For 8 films that contain lead, the table gives the ionisation energy, surface energy, electron affinity and band gap as calculated with PBEsol using VASP.

| crystal | crystal structure | film | ionisation energy (eV) | surface energy (J/m²) | electron affinity (eV) | band gap (eV) |
|---|---|---|---|---|---|---|
| Pb2TeSe(110) | Pmc2_1 | 9.6 Å | 4.471 | 0.204 | 4.100 | 0.37 |
| PbO2(110) | rutile | 7.1 Å | 7.639 | 0.648 | 7.228 | 0.41 |
| Pb4SeS3(10-10) | R-3m | 6.1 Å | 4.615 | 0.473 | 4.196 | 0.42 |
| SnPb2S3(010) | Immm | 8.8 Å | 4.166 | 0.294 | 3.597 | 0.57 |
| PbS(001) | rock salt | 14.8 Å | 4.305 | 0.265 | 3.635 | 0.67 |
| CaPbH4(100) | Pmn2_1 | 7.2 Å | 4.207 | 0.368 | 3.238 | 0.97 |
| Pb7Se2S5(110) | C2/m | 8.2 Å | 4.727 | 0.436 | 3.715 | 1.01 |
| PbF2(001) | P2_12_12_1 | 12.1 Å | 6.451 | 0.323 | 2.286 | 4.17 |

In most cases, a crystal with a larger electron affinity has a smaller band gap. Compared with SnPb2S3(010), Pb7Se2S5(110) has the larger electron affinity (3.715 eV against 3.597 eV) and still the larger band gap (1.01 eV against 0.57 eV). Of the crystals listed, PbF2(001) has the largest band gap, at 4.17 eV, and Pb2TeSe(110) the smallest, at 0.37 eV.